**Data set: outward shift of the neighbours, maximum shift of a host atom and defect formation energy of point defects in crystals that contain thallium**

The data set covers 9 point defects in crystals that contain thallium. Their outward shift of the neighbours, maximum shift of a host atom and defect formation energy are computed values, from PET-MAD-S 1.6 calculations run in UPET 0.3.1.

```
crystal  crystal structure                                     defect  mean outward shift of neighbours (Å)  max. shift of a host atom (Å)  defect formation energy (eV)
YTlS2                 R-3m                S vacancy, cell of 27 atoms                                  0.21                          0.216                          4.68
Tl3SbS3                R3m               Tl vacancy, cell of 27 atoms                                  0.06                          0.316                          1.32
TlBi2               P6/mmm               Bi vacancy, cell of 35 atoms                                  0.02                          0.231                          0.28
GaTlSeS                  –  S-on-Se antisite, sheet, cell of 36 atoms                                  0.00                          0.020                         -0.12
InTlTe2             I4/mcm        In-on-Tl antisite, cell of 32 atoms                                 -0.01                          0.021                          0.47
RbTlTe                Pnma        Tl-on-Rb antisite, cell of 24 atoms                                 -0.04                          0.110                          1.53
Cr2Tl               I4/mmm               Tl vacancy, cell of 26 atoms                                 -0.05                          0.278                         -0.17
MgTl             CsCl type               Mg vacancy, cell of 31 atoms                                 -0.15                          0.146                          0.08
TlAuP2                 R3m         P-on-Tl antisite, cell of 28 atoms                                 -0.36                          0.470                         -1.61
```

The S vacancy in YTlS2 has the highest defect formation energy of all entries, at 4.68 eV. At the other end is the P-on-Tl antisite in TlAuP2, with -1.61 eV. Crystals with a larger outward shift of the neighbours generally also have a higher defect formation energy, although the pattern is not without exceptions. The Bi vacancy in TlBi2 and the Tl-on-Rb antisite in RbTlTe go against this tendency. The outward shift of the neighbours of the Bi vacancy in TlBi2 is larger (0.02 Å compared with -0.04 Å), but its defect formation energy, at 0.28 eV, is lower than the 1.53 eV of the Tl-on-Rb antisite in RbTlTe.